## Films with (110) faces and their calculated ionisation energy, electron affinity and band gap

For 10 films with (110) faces, we calculated the ionisation energy, electron affinity and band gap with WC, using PySCF. The results are collected in the table below. Relaxation of the crystal structures had been carried out earlier, with PBEsol.

| crystal | crystal structure | film | ionisation energy (eV) | electron affinity (eV) | band gap (eV) |
|---|---|---|---|---|---|
| HgS(110) | – | 12 Å, S at the surface | 5.5 | 5.069 | 0.46 |
| CsCl(110) | CsCl type | 8.6 Å | 5.4 | 0.926 | 4.45 |
| SiGe(110) | zinc blende | 9.8 Å, H-capped | 4.2 | 3.237 | 0.97 |
| CsKSe(110) | half-Heusler | 14.2 Å | 3.2 | 1.545 | 1.67 |
| Hg3SeS2(110) | – | 12 Å, Se at the surface | 5.3 | 4.909 | 0.35 |
| Pb5TeSe4(110) | C2/m | 8.2 Å | 4.6 | 3.766 | 0.87 |
| CuCl(110) | – | 9 Å, Cl at the surface | 5.2 | 4.072 | 1.14 |
| AlCuTe2(110) | I-42d | 8.5 Å | 4.7 | 3.893 | 0.78 |
| Cu5I2Cl3(110) | – | 9 Å, I at the surface | 4.5 | 3.644 | 0.82 |
| Rb2IBr(110) | P4/mmm | 17.7 Å | 5.8 | 1.727 | 4.03 |

Crystals with a larger band gap tend to have a smaller electron affinity, although the trend is not strict. Compared with Cu5I2Cl3(110), CuCl(110) has a larger band gap (1.14 eV versus 0.82 eV) but an electron affinity that is larger (4.072 eV versus 3.644 eV), contrary to the general tendency. The electron affinity ranges from 0.926 eV for CsCl(110) to 5.069 eV for HgS(110).